# Calculated density and mean nearest-neighbour distance of crystals that contain germanium

Below are 10 crystals that contain germanium. The density and mean nearest-neighbour distance shown for them are SevenNet-l3i5 results from SevenNet 0.13.0. The mean atomic mass is given by the composition. The calculations do not produce it.

```
crystal      structure  density (g/cm³)  mean atomic mass (u)  mean nearest-neighbour distance (Å)
ZrSi5Ge6            Cm             4.27                 55.62                               2.4312
SiGe2         fluorite             4.88                 57.78                               2.6761
HfSi4Ge6Sn        C222             4.91                 70.44                               2.4564
Zr3GeO8         I4/mmm             6.00                 39.52                               2.1638
ZrV3Si2Ge2          Pm             6.12                 55.69                               2.4843
La2MnCoGe2       P-4m2             7.01                 89.49                               2.6656
TiMoGe2          P-6m2             7.38                 72.27                               2.6367
Mn4Ru2SiGe       P-4m2             8.66                 65.33                               2.5211
NiIrSiGe        Pmn2_1            10.31                 87.91                               2.4198
Ta3Co3Si2Ge        P-6            11.41                 94.27                               2.4482
```

In the table, Ta3Co3Si2Ge has the highest density. That value is 11.41 g/cm³. At the other end sits ZrSi5Ge6, with 4.27 g/cm³. Now compare the density with the mean atomic mass. Crystals whose density is higher mostly have a higher mean atomic mass too. This is a tendency, not a strict rule. Compare Zr3GeO8 with SiGe2. The density is 6.00 g/cm³ for Zr3GeO8 and 4.88 g/cm³ for SiGe2. The mean atomic mass is 39.52 u for Zr3GeO8 and 57.78 u for SiGe2. So here the trend breaks, since the mean atomic mass of Zr3GeO8 is lower. Compare SiGe2 with Zr3GeO8. The atoms of SiGe2 weigh more on average. But they have more room each: 19.7 Å³ versus 10.9 Å³. Since density is mass per atom over volume per atom, that volume wins out. So SiGe2 ends up less dense. 3 of the crystals contain zirconium. Their average density comes to 5.46 g/cm³. The other crystals average 7.79 g/cm³.